Maximum zone-centre phonon frequency without LO shift, volume per atom and elastic constant C44 of crystals that contain gallium

For 20 crystals that contain gallium, the table gives the maximum zone-centre phonon frequency without LO shift, volume per atom and elastic constant C44 as calculated with PET-OMAD-S in UPET.

| crystal | structure | max. phonon at Γ, no LO shift (cm⁻¹) | volume per atom (Å³) | C44 (GPa) |
|---|---|---|---|---|
| SrGaSnH | P3m1 | 1168.26 | 21.153 | 30.5 |
| GaBPN | P3m1 | 857.20 | 11.688 | 83.9 |
| ScAl2GaN4 | P3m1 | 780.44 | 11.594 | 60.4 |
| AlGa3InN5 | R3m | 757.08 | 11.991 | 72.4 |
| AlGaInN3 | P3m1 | 750.31 | 12.399 | 64.6 |
| YScAl2Ga4N8 | I-4m2 | 700.60 | 12.248 | 79.6 |
| Sc3GaInN5 | R3m | 655.34 | 11.078 | 79.6 |
| Al2GaAs2N | P3m1 | 652.84 | 18.240 | 34.9 |
| GaInN2 | P-4m2 | 607.27 | 13.345 | 95.1 |
| Mg2GaIn3O8 | R-3m | 604.15 | 12.245 | 54.5 |
| Li2GaPt | F-43m | 426.77 | 13.417 | 60.0 |
| LiGa2Rh | Heusler | 387.05 | 13.393 | 83.2 |
| Ga2In3AsP4 | R3m | 354.57 | 23.813 | 28.7 |
| Sc3GaPb | Pm-3m | 351.06 | 24.981 | 25.0 |
| Ga2AsP | P3m1 | 336.39 | 21.361 | 32.8 |
| Ga3Ni2 | P-3m1 | 268.61 | 13.527 | 58.5 |
| NaGaTeSe | P4/mmm | 248.35 | 23.561 | 9.8 |
| GaPd | P2_13 | 228.93 | 14.509 | 47.9 |
| Ga2CdTe4 | I-4 | 216.28 | 31.310 | 26.1 |
| Ga3In4Sb7 | R3m | 207.33 | 31.992 | 20.2 |

- At the top of the range of elastic constant C44 is GaInN2 with 95.1 GPa. At the bottom is NaGaTeSe with 9.8 GPa.
- On the whole, the elastic constant C44 is lower where the volume per atom is larger.
- Compare GaInN2 with ScAl2GaN4. The volume per atom of GaInN2 is larger (13.345 Å³ against 11.594 Å³), while its elastic constant C44 is higher (95.1 GPa against 60.4 GPa).
- Another case to look at is LiGa2Rh compared with Mg2GaIn3O8. Although LiGa2Rh has the larger volume per atom of the two, at 13.393 Å³ against 12.245 Å³, its elastic constant C44 is higher: 83.2 GPa for LiGa2Rh, 54.5 GPa for Mg2GaIn3O8.
- Take GaInN2 (volume per atom 13.345 Å³, elastic constant C44 95.1 GPa) and Ga3Ni2 (volume per atom 13.527 Å³, elastic constant C44 58.5 GPa): nearly the same volume per atom, but clearly different elastic constant C44.